### Band gap, formation energy and net spin moment per atom in a set of crystals that contain bismuth

We consider 6 crystals that contain bismuth. Their band gap, formation energy and net spin moment per atom were calculated with the unnamed plane-wave code at the r2SCAN+rVV10 level and are listed below.

```
crystal          band gap (eV)  formation energy (eV/atom)  net moment per atom (μB)
ScFeBi2O6 (R3)             1.9                      -2.055                     0.500
LaScFeBiO6 (R3)            1.8                      -2.692                     0.500
ScFe2BiO6 (R3)             0.9                      -2.078                     1.000
VBiSe4 (P-6m2)             0.0                      -0.318                     0.171
ScTi2BiO6 (R3)             0.0                      -2.843                     0.200
ScRu2BiO6 (R3)             0.0                      -1.698                     0.200
```

Separating the 3 crystals that contain iron from the others gives mean band gaps of 1.5 eV and 0.0 eV, respectively. As the net spin moment per atom increases, the band gap mostly increases too. An exception is ScFe2BiO6. Its net spin moment per atom of 1.000 μB exceeds the 0.500 μB of ScFeBi2O6, but its band gap, 0.9 eV, is smaller than that of ScFeBi2O6, 1.9 eV.